# Overview of the calculated mean nearest-neighbour distance, surface energy and work function of films with (100) faces

For 10 films with (100) faces, the mean nearest-neighbour distance, surface energy and work function were calculated with PBEsol. The calculations were performed with VASP, and the results are collected in the table.

```
crystal       crystal structure    film  mean nearest-neighbour distance (Å)  surface energy (J/m²)  work function (eV)
MoO2(100)              P4_2/mnm  11.5 Å                                1.936                    1.4                4.49
CoSb2O6(100)           P4_2/mnm   4.7 Å                                1.940                    1.2                6.25
Ba2CuO3(100)               Immm   7.6 Å                                2.121                    1.0                1.93
YNi2P2(100)              I4/mmm   5.7 Å                                2.329                    1.8                4.08
YNi2Si2(100)             I4/mmm   7.9 Å                                2.370                    2.0                4.25
Al2Cu3(100)                C2/m  10.6 Å                                2.486                    1.7                4.50
Al2Ni(100)                 C2/m   6.4 Å                                2.539                    1.2                4.54
TiAu2(100)               I4/mmm   5.1 Å                                2.688                    2.0                4.33
Hf2Cu(100)               I4/mmm   6.3 Å                                2.716                    2.3                3.55
NaMnSb(100)              P4/nmm   6.5 Å                                2.721                    0.5                3.16
```

Of the crystals listed, Hf2Cu(100) has the highest surface energy (2.3 J/m²) and NaMnSb(100) the lowest surface energy (0.5 J/m²). The surface energy does not follow the mean nearest-neighbour distance in any clear way for these crystals. Although the mean nearest-neighbour distances of Hf2Cu(100) and NaMnSb(100) are almost equal, at 2.716 Å and 2.721 Å, their surface energies are clearly different, at 2.3 J/m² and 0.5 J/m².